**Table of formation energy and mean nearest-neighbour distance for crystals that contain platinum**

The table below lists formation energy and mean nearest-neighbour distance for 12 crystals that contain platinum. All values were calculated with PBEsol in VASP.

```
crystal,structure,formation energy (eV/atom),mean nearest-neighbour distance (Å)
MnFe3NiPt,Pm,0.0330,2.4089
FeNi3Pt4,P4mm,-0.0892,2.5684
LiPd3Pt6,Pm,-0.1565,2.6934
AlCoPt,P3m1,-0.3190,2.4745
Pt3Sn7,Im-3m,-0.3464,2.7946
AlCoNiPt,Pmm2,-0.3564,2.5333
PtSn3Se8,R-3m,-0.3662,2.5959
LaCdCuPt,F-43m,-0.4209,2.9691
Ni3Pt2MoSi6,P4mm,-0.5132,2.3609
Ni5Pt3Si4,P3m1,-0.5720,2.3503
LuZrPt4,F-43m,-0.9584,2.7941
YSc3Pt4Sb4,P-43m,-1.1930,2.7385
```

For mean nearest-neighbour distance, LaCdCuPt is at the top with 2.9691 Å. Ni5Pt3Si4 is at the bottom with 2.3503 Å. Formation energy and mean nearest-neighbour distance don't seem to be related here in any clear way.